**Data on crystals of space group I-42d that contain selenium: lattice parameters a**

Calculated with SevenNet-l3i5 in SevenNet, the lattice parameters a of 7 crystals of space group I-42d that contain selenium are set out below. Mean atomic masses are taken from the formulae and do not come from the calculations.

| crystal | a (Å) | mean atomic mass (u) |
|---|---|---|
| ZnBeSe2 | 5.497 | 58.08 |
| InCuSe2 | 5.859 | 84.08 |
| AlCuSe2 | 5.643 | 62.12 |
| GaCuSe2 | 5.668 | 72.80 |
| GaAgSe2 | 6.077 | 83.88 |
| AlAgSe2 | 6.056 | 73.20 |
| InAgSe2 | 6.212 | 95.16 |

Crystals with a larger lattice parameter a tend to have a higher mean atomic mass as well. One departure from the tendency involves GaAgSe2 and InCuSe2. Although GaAgSe2 has the larger lattice parameter a of the two, at 6.077 Å against 5.859 Å, its mean atomic mass of 83.88 u is lower than the 84.08 u of InCuSe2. The lattice parameter a grows with every step down the group, as the series AlAgSe2 6.056 Å, GaAgSe2 6.077 Å, InAgSe2 6.212 Å shows.